### Computed ionisation energy, electron affinity and band gap for a set of films that contain gallium

In what follows, 8 films that contain gallium are compared by their ionisation energy, electron affinity and band gap, all calculated with PBE in ABINIT 10.8.3.

```
crystal             crystal structure                     film  ionisation energy (eV)  electron affinity (eV)  band gap (eV)
Al3GaO6(100)                        –  12 Å, Ga at the surface                     7.1                    3.58          3.540
AgGaS2(110)                     I-42d                   10.2 Å                     6.0                    4.38          1.575
GaN(10-10)                   wurtzite                    5.6 Å                     5.7                    3.92          1.788
AlGaInP3(010)                      Cm                    8.0 Å                     5.5                    4.03          1.442
AlGa4P5(100)                     Imm2                    7.8 Å                     5.5                    4.10          1.353
AlGa2B2P5(11-20)                  R3m                    7.2 Å                     5.3                    4.38          0.966
Al2Ga3As3P2(11-20)                R3m                    6.0 Å                     5.3                    4.87          0.405
Ga3SbP2(010)                     Imm2                   18.2 Å                     4.5                    4.04          0.510
```

Broadly, the electron affinity and the band gap move in opposite directions, with some exceptions. One exception is AgGaS2(110): its electron affinity is larger than that of Ga3SbP2(010) (4.38 eV against 4.04 eV), yet its band gap, 1.575 eV, is larger than that of Ga3SbP2(010), 0.510 eV. For the 5 crystals that contain phosphorus, the electron affinity averages 4.28 eV, whereas the other crystals average 3.96 eV. Of the crystals listed, Al2Ga3As3P2(11-20) has the largest electron affinity, 4.87 eV, and Al3GaO6(100) the smallest, 3.58 eV.